**Properties of crystals of space group R3m that contain sulfur: mean nearest-neighbour distance, band gap and density**

This table collects calculated mean nearest-neighbour distance, band gap and density for 9 crystals of space group R3m that contain sulfur. All values come from PBE calculations carried out in GPAW 26.7.0.

| crystal | mean nearest-neighbour distance (Å) | band gap (eV) | density (g/cm³) |
|---|---|---|---|
| Sb2CS | 2.3505 | 0.0 | 5.698 |
| Zn4SeS3 | 2.3671 | 1.5 | 4.329 |
| Zn2SeS | 2.3886 | 1.4 | 4.600 |
| Re3MoTe4S4 | 2.5044 | 0.0 | 8.126 |
| Pt3Sn2TeS | 2.5219 | 0.0 | 10.458 |
| ScAuTeS | 2.5315 | 0.0 | 5.977 |
| Ge4SeS3 | 2.5561 | 0.3 | 4.454 |
| Cd2SeS | 2.5910 | 0.6 | 5.038 |
| ZrSeS | 2.6128 | 0.2 | 4.438 |

There is a general tendency for the band gap to be smaller in crystals with a higher density. One exception is Zn2SeS: its density of 4.600 g/cm³ is higher than the 4.438 g/cm³ of ZrSeS, but its band gap, 1.4 eV, is larger than that of ZrSeS, 0.2 eV. Among the entries, 5 crystals contain selenium. Their mean band gap is 0.8 eV, while that of the others is 0.0 eV.

As a rule, PBE gives band gaps smaller than the measured values. As a rule, PBE gives slightly larger volumes than those measured, and hence slightly lower densities.